**Crystals of space group I-4m2: computed longitudinal speed of sound and Poisson's ratio**

This entry collects longitudinal speed of sound and Poisson's ratio of 10 crystals of space group I-4m2, each obtained with SevenNet-l3i5 in SevenNet.

| crystal | longitudinal speed of sound (km/s) | Poisson's ratio |
|---|---|---|
| Si9C | 8.24 | 0.29 |
| Al2GaSbAs2 | 4.75 | 0.30 |
| ZrSi2SnO8 | 7.95 | 0.31 |
| YTaSi2O8 | 7.66 | 0.31 |
| ZrHfGe2O8 | 7.02 | 0.31 |
| Si2Sn3C | 4.39 | 0.33 |
| Hg5Te4Se | 2.63 | 0.35 |
| ZnCd2Se3 | 3.64 | 0.35 |
| HfGeO4 | 5.91 | 0.35 |
| CoNiPt2 | 4.63 | 0.36 |

Crystals with a higher Poisson's ratio mostly have a lower longitudinal speed of sound, though not without exception. Compare ZrSi2SnO8 with Al2GaSbAs2: the Poisson's ratio is 0.31 against 0.30, while the longitudinal speed of sound is 7.95 km/s against 4.75 km/s, so the longitudinal speed of sound of ZrSi2SnO8 is higher despite its higher Poisson's ratio. For the 4 crystals that contain oxygen, the mean longitudinal speed of sound comes to 7.13 km/s, while the other crystals give 4.71 km/s.